Calculated effective electron mass, volume per atom and effective hole mass of crystals of four elements

Here 7 crystals of four elements are compared by their effective electron mass, volume per atom and effective hole mass, each value calculated with PBE+D3(BJ) as implemented in VASP.

| crystal | electron mass (mₑ) | volume per atom (Å³) | hole mass (mₑ) |
|---|---|---|---|
| Al4TeSe2S (P31m) | 0.474 | 25.41 | 0.4 |
| Al2BAsN4 (Cm) | 1.075 | 9.43 | 1.0 |
| ScPTe2S2 (C2) | 0.569 | 26.67 | 0.8 |
| ScAlTeSe2 (R3m) | 0.426 | 24.06 | 0.4 |
| ZrHfSeS5 (Pm) | 0.315 | 20.60 | 0.6 |
| Bi4TeSe2S3 (Cm) | 0.182 | 27.73 | 0.3 |
| Ta2Re2Se3S5 (Pm) | 0.652 | 18.60 | 1.0 |

If the rows are compared pairwise, the one with the larger effective hole mass usually has the smaller volume per atom. ScPTe2S2 runs against this trend. Its effective hole mass is larger than that of ScAlTeSe2 (0.8 mₑ against 0.4 mₑ), yet its volume per atom is larger (26.67 Å³ against 24.06 Å³).

The volume per atom ranges from 9.43 Å³ for Al2BAsN4 up to 27.73 Å³ for Bi4TeSe2S3. If only the 4 crystals that contain tellurium are taken, the mean volume per atom is 25.97 Å³. Without them it is 16.21 Å³.